Below are the band gap, ionisation energy and electron affinity of 10 films with (001) faces. The values are results of LDA calculations carried out with CP2K. The crystal structures had been relaxed with PBE before these calculations.

```
crystal       crystal structure             film  band gap (eV)  ionisation energy (eV)  electron affinity (eV)
ScAlO3(001)                C2/m           12.8 Å           3.70                     6.5                    2.76
Sc2AlN3(001)               Immm            9.2 Å           0.85                     3.6                    2.80
Mg2ZnO3(001)               Immm           18.2 Å           1.28                     4.6                    3.29
Ge(001)                P4_32_12  7.1 Å, H-capped           1.44                     4.8                    3.39
CaZnF4(001)              I4_1/a            5.6 Å           4.88                     8.6                    3.71
MgZnO2(001)            I4_1/amd            6.5 Å           1.12                     5.0                    3.84
KSbSe2(001)                P2/c           18.8 Å           0.96                     5.1                    4.13
ScGaO3(001)                C2/m            5.9 Å           2.45                     7.0                    4.55
KIO4(001)                I4_1/a            9.7 Å           2.63                     7.9                    5.25
MgTiO3(001)                C2/m           11.8 Å           2.28                     8.4                    6.10
```

The band gap is largest for CaZnF4(001) (4.88 eV) and smallest for Sc2AlN3(001) (0.85 eV). The ionisation energy and the band gap tend to increase together: crystals with a higher ionisation energy mostly have a larger band gap. MgTiO3(001) has a higher ionisation energy than ScAlO3(001) (8.4 eV against 6.5 eV), but its band gap is smaller (2.28 eV against 3.70 eV).